Using VASP 6.6.1 at the r2SCAN+D3(BJ) level, we have calculated the Young's modulus and density of 13 crystals that contain carbon. The results are collected in the table below. Values of the mean atomic mass are derived from the formula rather than from the calculations. Whether all of these crystals can actually be prepared is not addressed by calculations of this type, and several exist only in theory.

<table>
<tr><th>crystal</th><th>mean atomic mass (u)</th><th>Young's modulus (GPa)</th><th>density (g/cm³)</th></tr>
<tr><td>CS2 (rutile)</td><td>25.38</td><td>5.6</td><td>1.581</td></tr>
<tr><td>Se2C (rutile)</td><td>56.65</td><td>5.8</td><td>3.072</td></tr>
<tr><td>CSO (R3m)</td><td>20.02</td><td>11.0</td><td>1.631</td></tr>
<tr><td>SeCO (R3m)</td><td>35.66</td><td>11.2</td><td>2.612</td></tr>
<tr><td>TeCO (R3m)</td><td>51.87</td><td>12.0</td><td>3.193</td></tr>
<tr><td>AgCSN (P2_1/m)</td><td>41.49</td><td>13.2</td><td>3.791</td></tr>
<tr><td>CO2 (rutile)</td><td>14.67</td><td>13.6</td><td>1.800</td></tr>
<tr><td>Ag2C2SN2O (Pm)</td><td>39.48</td><td>13.9</td><td>4.008</td></tr>
<tr><td>AgCNO (P2_1/m)</td><td>37.47</td><td>20.0</td><td>4.416</td></tr>
<tr><td>Si2SnC (I-42d)</td><td>46.72</td><td>196.5</td><td>4.628</td></tr>
<tr><td>Si4GeSnC2 (I-4)</td><td>40.96</td><td>222.6</td><td>4.311</td></tr>
<tr><td>SnC (zinc blende)</td><td>65.36</td><td>228.3</td><td>6.769</td></tr>
<tr><td>SiC (zinc blende)</td><td>20.05</td><td>477.9</td><td>3.256</td></tr>
</table>

In broad terms, the Young's modulus tends to be higher where the density is higher. Comparing AgCNO with SiC illustrates a departure from the trend. With a density of 4.416 g/cm³ against 3.256 g/cm³, AgCNO might be expected to follow the pattern, yet its Young's modulus of 20.0 GPa is lower than the 477.9 GPa found for SiC. The tendency is broken too by Se2C relative to CO2: despite the higher density of Se2C (3.072 g/cm³, against 1.800 g/cm³ for CO2), the Young's modulus of Se2C (5.8 GPa) is lower than that of CO2 (13.6 GPa).